Here are 12 crystals that contain praseodymium. For each one the table gives the formation energy and volume per atom. These are calculated values, from PBE runs in VASP. PBE usually gives volumes slightly larger than measured. Densities therefore come out slightly too low.

<table>
<tr><th>crystal</th><th>structure</th><th>formation energy (eV/atom)</th><th>volume per atom (Å³)</th></tr>
<tr><td>PrFe3Ni6As5</td><td>Ama2</td><td>-0.358</td><td>14.4</td></tr>
<tr><td>Pr2V9PdRh2</td><td>Cmcm</td><td>-0.007</td><td>16.8</td></tr>
<tr><td>Pr4Ni7Si6</td><td>Im-3m</td><td>-0.555</td><td>17.0</td></tr>
<tr><td>BaLi4PrCr8</td><td>Ima2</td><td>0.739</td><td>17.3</td></tr>
<tr><td>Pr3Zn8GaFe3</td><td>Pm-3m</td><td>-0.120</td><td>18.8</td></tr>
<tr><td>PrFeGe4</td><td>Pmma</td><td>-0.263</td><td>18.8</td></tr>
<tr><td>Pr4Mn3Ge16</td><td>P4/mmm</td><td>-0.305</td><td>19.4</td></tr>
<tr><td>Pr4Ni4CuAs8</td><td>Amm2</td><td>-0.812</td><td>19.4</td></tr>
<tr><td>Pr2Ga8Fe</td><td>P4/mmm</td><td>-0.415</td><td>19.7</td></tr>
<tr><td>PrFe4Bi12</td><td>Immm</td><td>0.074</td><td>26.6</td></tr>
<tr><td>Pr4TbNi2Sb</td><td>I4/mcm</td><td>-0.465</td><td>26.9</td></tr>
<tr><td>Pr9V4B</td><td>P6_3/mmc</td><td>0.289</td><td>27.0</td></tr>
</table>

BaLi4PrCr8 has the highest formation energy in the table, at 0.739 eV/atom. Pr4Ni4CuAs8 has the lowest formation energy, at -0.812 eV/atom. Knowing the volume per atom of a crystal here does not help to guess its formation energy. Compare Pr4Ni7Si6 and BaLi4PrCr8. The volume per atom is nearly equal, 17.0 Å³ against 17.3 Å³, but the formation energy is not: -0.555 eV/atom for Pr4Ni7Si6, 0.739 eV/atom for BaLi4PrCr8.